The following table presents the defect formation energy and maximum atomic spin moment of 7 point defects in crystals that contain arsenic, as calculated with PBE using VASP.

```
crystal      crystal structure                                             defect  defect formation energy (eV)  max. spin moment of an atom (μB)
AlBSbAs                    R3m                   H interstitial, cell of 29 atoms                         0.835                              0.22
GaIn4As5                  Imm2  As-on-In antisite (site 2 of 2), cell of 30 atoms                         1.528                              0.01
Ga2In2AsPN2                 Pm         In vacancy (site 4 of 4), cell of 23 atoms                         3.933                              0.29
InNi6As                 P4/mmm                In-on-As antisite, cell of 32 atoms                         0.866                              0.09
GaBAs2                     R3m  Ga-on-As antisite (next to 1 B), cell of 28 atoms                         1.416                              0.01
Al5As3P2                   R3m   Al-on-P antisite (site 2 of 2), cell of 70 atoms                         4.086                              0.15
Ga5As3P2                 I-4m2         Ga vacancy (next to 4 P), cell of 29 atoms                         4.120                              0.08
```

The highest defect formation energy in the table belongs to the Ga vacancy in Ga5As3P2, with 4.120 eV. The lowest defect formation energy is that of the H interstitial in AlBSbAs, with 0.835 eV. The maximum atomic spin moment does not follow the defect formation energy in any recognizable way across the crystals listed. Taken as a group, the 3 crystals that contain phosphorus reach a mean defect formation energy of 4.046 eV. The mean for the rest of the table is 1.161 eV. Only neutral defects are considered, and the energies assume that atoms are exchanged with the pure elements.